# Calculated values of minimum optical phonon frequency, band gap and maximum zone-centre phonon frequency without LO shift for crystals that contain zinc

The following table reports calculated minimum optical phonon frequency, band gap and maximum zone-centre phonon frequency without LO shift for 8 crystals that contain zinc, obtained with SG4 in VASP.

```
crystal     structure  min. optical phonon at Γ (cm⁻¹)  band gap (eV)  max. phonon at Γ, no LO shift (cm⁻¹)
TiZnO3            R-3                           138.11           3.05                                686.04
ZnS          wurtzite                            65.50           2.21                                336.42
Mg5ZnTe6        P-31m                            42.28           0.00                                295.30
Sc2ZnGa        P4/mmm                            63.64           0.00                                282.57
ZnCdSeS          Pmm2                            57.45           0.95                                270.12
ZnCu2GeSe4      I-42m                            56.15           0.00                                263.56
Zn2GaAgTe4      I-42m                            37.78           0.79                                207.10
ZnHg3Te4        P-43m                            16.74           0.00                                166.68
```

A larger band gap is, for most of the crystals, accompanied by a higher minimum optical phonon frequency. This trend is not without exceptions. Zn2GaAgTe4 has a larger band gap than Sc2ZnGa (0.79 eV against 0.00 eV), yet its minimum optical phonon frequency is lower (37.78 cm⁻¹ against 63.64 cm⁻¹). The calculations leave open whether all of the crystals considered can be made, as some of them exist only on paper.